**Calculated band gaps of crystals with the cubic perovskite structure**

Using PBE0@PBE in GPAW, we calculated the band gaps of 9 crystals with the cubic perovskite structure, and the results are collected in the table below. Each structure had first been relaxed with PBEsol, a separate method from that used for the calculations themselves. The figure for mean atomic mass is no product of the calculations: the formula fixes it.

| crystal | band gap (eV) | mean atomic mass (u) |
|---|---|---|
| KMgF3 | 10.3 | 24.1 |
| SrZrO3 | 5.9 | 45.4 |
| SrSnO3 | 3.9 | 50.9 |
| KTaO3 | 4.6 | 53.6 |
| CsPbI3 | 2.5 | 144.2 |
| SnPbO3 | 3.7 | 74.8 |
| LiNbO3 | 4.2 | 29.6 |
| CsCdF3 | 6.2 | 60.5 |
| BaLiCl3 | 6.3 | 50.1 |

As a loose trend, the mean atomic mass is lower in those crystals whose band gap is larger. The trend is not without exceptions. The band gap of CsCdF3 is larger than that of LiNbO3, 6.2 eV compared with 4.2 eV, but the mean atomic mass of CsCdF3 is higher: 60.5 u against 29.6 u. For band gap, KMgF3 sits at the upper end of the table with 10.3 eV and CsPbI3 at the lower end with 2.5 eV.